Calculations with r2SCAN in the unnamed plane-wave code give the density, mean nearest-neighbour distance and lattice thermal conductivity at 300 K of the 9 crystals that contain magnesium listed in the table below. The mean atomic mass in the table is not a result of the calculations. It follows directly from the formula.

| crystal | mean atomic mass (u) | density (g/cm³) | mean nearest-neighbour distance (Å) | lattice thermal conductivity at 300 K (W/(m K)) |
|---|---|---|---|---|
| Mg5CdS6 (C2/m) | 35.52 | 3.256 | 2.59 | 5 |
| MgZnS2 (Pmc2_1) | 38.45 | 3.022 | 2.36 | 14 |
| MgCdO2 (I-42d) | 42.18 | 5.061 | 2.03 | 13 |
| MgZn3SeS3 (P3m1) | 49.45 | 3.888 | 2.37 | 13 |
| MgCdS2 (I-42d) | 50.21 | 3.480 | 2.47 | 8 |
| MgHfN2 (R-3m) | 57.70 | 8.545 | 2.22 | 19 |
| MgZn5Se6 (Pmm2) | 68.75 | 4.899 | 2.46 | 13 |
| MgCdSe2 (I-42d) | 73.66 | 4.447 | 2.59 | 6 |
| MgCdTe2 (I-42d) | 97.98 | 4.717 | 2.81 | 5 |

The mean nearest-neighbour distance tends to run against the lattice thermal conductivity at 300 K. Crystals whose lattice thermal conductivity at 300 K is higher mostly show a smaller mean nearest-neighbour distance, though not in every case. Exceptions exist, and MgZnS2 and MgCdO2 provide one. Although MgZnS2 has the higher lattice thermal conductivity at 300 K of the two, 14 W/(m K) against 13 W/(m K), its mean nearest-neighbour distance of 2.36 Å is larger than that of MgCdO2, 2.03 Å. Among the 5 crystals that contain cadmium, the mean lattice thermal conductivity at 300 K is 7 W/(m K). The remaining crystals have a mean of 15 W/(m K).